## Table of gap between filled and empty levels and maximum atomic spin moment for bismuth-doped crystals

Listed below are the gap between filled and empty levels and maximum atomic spin moment of 11 bismuth-doped crystals. All values were obtained from PBE calculations in SIESTA.

```
crystal    crystal structure                                                             defect  gap between filled and empty levels (eV)  max. spin moment of an atom (μB)
SiSn3O8                  R-3                                         Bi-doped, cell of 24 atoms                                     0.000                             0.125
CdPtF6                   R-3                                         Bi-doped, cell of 32 atoms                                     0.122                             0.157
CaLa2SnO6                R-3                                         Bi-doped, cell of 40 atoms                                     0.000                             0.157
ZrHfGe2O8                I-4                                         Bi-doped, cell of 24 atoms                                     0.000                             0.161
TiSi2O6                 C222                                         Bi-doped, cell of 36 atoms                                     0.438                             0.181
Si2GeN4                   Cc                                         Bi-doped, cell of 28 atoms                                     0.039                             0.224
CaF2                    Pnma                                         Bi-doped, cell of 24 atoms                                     0.833                             0.577
K2Te                    Immm  Bi-doped, +1% biaxial strain in the (110) plane, cell of 24 atoms                                     0.000                             0.688
CoCl2                  I-42d                                         Bi-doped, cell of 30 atoms                                     0.000                             2.370
MgMn2Te3               P-3m1                                         Bi-doped, cell of 36 atoms                                     0.000                             4.316
MnZn5Se6                Pmm2                                         Bi-doped, cell of 24 atoms                                     0.000                             4.367
```

Among the listed crystals, the maximum atomic spin moment is largest for Bi-doped MnZn5Se6 (4.367 μB) and smallest for Bi-doped SiSn3O8 (0.125 μB). Within this table, the maximum atomic spin moment cannot be inferred from the gap between filled and empty levels. The two show no clear trend. The mean maximum atomic spin moment is 0.156 μB over the 4 entries that contain oxygen and 1.814 μB over all other entries.